We calculated the distance to the site's neighbours and change in volume per atom of 7 phosphorus-doped crystals with MACE-MPA-0+D3(BJ) in MACE 0.3.16. The results are collected in the table.

| crystal | crystal structure | defect | mean distance to neighbours (Å) | change in volume (%) |
|---|---|---|---|---|
| GaN | wurtzite | P-doped, cell of 36 atoms | 2.1992 | 3.7 |
| MgO | I4/mmm | P-doped, +0.8% biaxial strain in the (001) plane, cell of 54 atoms | 2.2631 | 1.6 |
| HfSnS4 | P3m1 | P-doped, cell of 24 atoms | 2.5183 | 0.1 |
| Cu2ZnSnS4 | Pmn2_1 | P-doped, cell of 32 atoms | 2.2740 | -0.3 |
| Mo4Se5S3 | P3m1 | P-doped, cell of 36 atoms | 2.3987 | -0.5 |
| Bi2Te2S | R-3m | P-doped, cell of 35 atoms | 2.7234 | -0.7 |
| WMoTe2S2 | P3m1 | P-doped, cell of 24 atoms | 2.4243 | -2.2 |

The change in volume per atom ranges from -2.2 % for P-doped WMoTe2S2 to 3.7 % for P-doped GaN. Crystals with a larger change in volume per atom mostly have a smaller distance to the site's neighbours. P-doped HfSnS4 and P-doped Mo4Se5S3 run against this tendency. The change in volume per atom is 0.1 % for P-doped HfSnS4 and -0.5 % for P-doped Mo4Se5S3, but the distance to the site's neighbours of P-doped HfSnS4, 2.5183 Å, is larger than that of P-doped Mo4Se5S3, 2.3987 Å.